# Computed band gap and electron affinity for films with (001) faces that contain selenium

Below are 10 films with (001) faces that contain selenium with their band gap and electron affinity, each calculated with PBEsol using VASP.

| crystal | crystal structure | film | band gap (eV) | electron affinity (eV) |
|---|---|---|---|---|
| Te3Se2O10(001) | – | 9 Å, Se at the surface | 2.3 | 3.809 |
| MgSe(001) | rock salt | 8.2 Å | 1.8 | 3.542 |
| BaSe(001) | rock salt | 16.4 Å | 1.7 | 2.545 |
| TaInSe2S2(001) | P2_1/c | 6.3 Å | 0.8 | 4.865 |
| PdSeS(001) | P2_1/c | 5.8 Å | 0.6 | 4.668 |
| RuSe2(001) | Pa-3 | 9.0 Å | 0.6 | 4.381 |
| TlHgSe(001) | – | 7 Å, Tl at the surface | 0.4 | 3.882 |
| OsSe2(001) | Pa-3 | 8.9 Å | 0.3 | 4.543 |
| Mg2PbSe3(001) | – | 9 Å, Mg at the surface | 0.3 | 4.840 |
| La5Bi5Se2O18(001) | – | 10 Å, Se at the surface | 0.2 | 5.517 |

- La5Bi5Se2O18(001) shows the largest electron affinity in the table, at 5.517 eV, while BaSe(001) shows the smallest electron affinity, at 2.545 eV.
- The band gap and the electron affinity mostly run in opposite directions: a larger band gap usually comes with a smaller electron affinity.
- Compared with TlHgSe(001), TaInSe2S2(001) has a larger band gap (0.8 eV against 0.4 eV) and still an electron affinity that is larger (4.865 eV against 3.882 eV).